### Surface energy and density of states near the Fermi level of films with (010) faces

Using FLEUR, I obtained the surface energy and density of states near the Fermi level of 11 films with (010) faces at the PBE level. These calculated values are listed in the table.

```
crystal        crystal structure    film  surface energy (J/m²)  DOS within 0.2 eV of the Fermi level (states/eV per atom)
WMo(010)                    Cmmm   9.0 Å                  3.031                                                        0.9
TiRe(010)                   Cmmm  18.2 Å                  2.550                                                        1.1
TiW(010)                    Cmmm  13.7 Å                  2.437                                                        1.5
W2MoSi6(010)                Immm   7.9 Å                  2.379                                                        0.5
TiSi(010)                   Pnma   5.5 Å                  1.899                                                        0.6
Al2Mo(010)                  Cmmm  18.2 Å                  1.845                                                        0.8
V3Ga(010)                   Cmmm   6.2 Å                  1.838                                                        1.2
ZrHfH4(010)                 C2/m   3.5 Å                  1.587                                                        0.5
TiSiGe(010)                 Imm2   8.7 Å                  1.491                                                        0.4
HfTi2CN2(010)               Immm   8.9 Å                  1.309                                                        0.3
TiGe2(010)                  Fddd  10.8 Å                  1.271                                                        0.5
```

At 1.5 states/eV per atom, the density of states near the Fermi level of TiW(010) is the highest in the table. The lowest density of states near the Fermi level, 0.3 states/eV per atom, belongs to HfTi2CN2(010). I observe a general tendency for the surface energy to be higher in crystals whose density of states near the Fermi level is higher, with some exceptions. I find a departure from this tendency in V3Ga(010) and W2MoSi6(010). The density of states near the Fermi level is 1.2 states/eV per atom for V3Ga(010) and 0.5 states/eV per atom for W2MoSi6(010), so it is higher for V3Ga(010), yet the surface energy of V3Ga(010), 1.838 J/m², is lower than the 2.379 J/m² of W2MoSi6(010). I also find the opposite behaviour for TiW(010) and WMo(010), where the higher density of states near the Fermi level belongs to TiW(010) (1.5 states/eV per atom, compared with 0.9 states/eV per atom for WMo(010)) but the surface energy of TiW(010), 2.437 J/m², is lower than the 3.031 J/m² obtained for WMo(010). The mean density of states near the Fermi level is 0.5 states/eV per atom among the 3 crystals that contain silicon and 0.8 states/eV per atom among those that do not.